Calculated formation energy and minimum direct gap for crystals of three elements

For 13 crystals of three elements we calculated the formation energy and minimum direct gap with HSE06, using the unnamed plane-wave code, and the results are collected in the following table.

| crystal | structure | formation energy (eV/atom) | minimum direct gap (eV) |
|---|---|---|---|
| TiSnO4 | I4_1md | -2.40 | 3.5 |
| SrCdO2 | P4/mmm | -1.86 | 1.9 |
| ScVO4 | I4_1/a | -2.97 | 4.1 |
| ZrGe2O6 | P-31m | -2.31 | 5.5 |
| InAgS2 | R-3m | -0.47 | 1.0 |
| MgTiO3 | R3c | -3.08 | 5.4 |
| ZrSnO4 | Pc | -2.60 | 5.0 |
| LuVO4 | I4_1/amd | -3.11 | 4.6 |
| In4AsP3 | P3m1 | -0.33 | 1.1 |
| AlAuS2 | I-42d | -0.71 | 1.9 |
| Ca2PtO4 | Pbam | -2.04 | 3.3 |
| ZrTiO4 | Pc | -3.38 | 4.7 |
| BiVO4 | I4_1/amd | -1.98 | 3.9 |

The largest minimum direct gap belongs to ZrGe2O6 (5.5 eV). The smallest minimum direct gap belongs to InAgS2 (1.0 eV). The formation energy and the minimum direct gap mostly move in opposite directions here. The tendency does not hold everywhere. Compare ZrGe2O6 and LuVO4: the formation energy is -2.31 eV/atom for ZrGe2O6 and -3.11 eV/atom for LuVO4, while the minimum direct gap is 5.5 eV for ZrGe2O6 and 4.6 eV for LuVO4, so the minimum direct gap of ZrGe2O6 is larger. If we split the table, the 10 crystals that contain oxygen come to a mean minimum direct gap of 4.2 eV, compared with 1.3 eV for the others.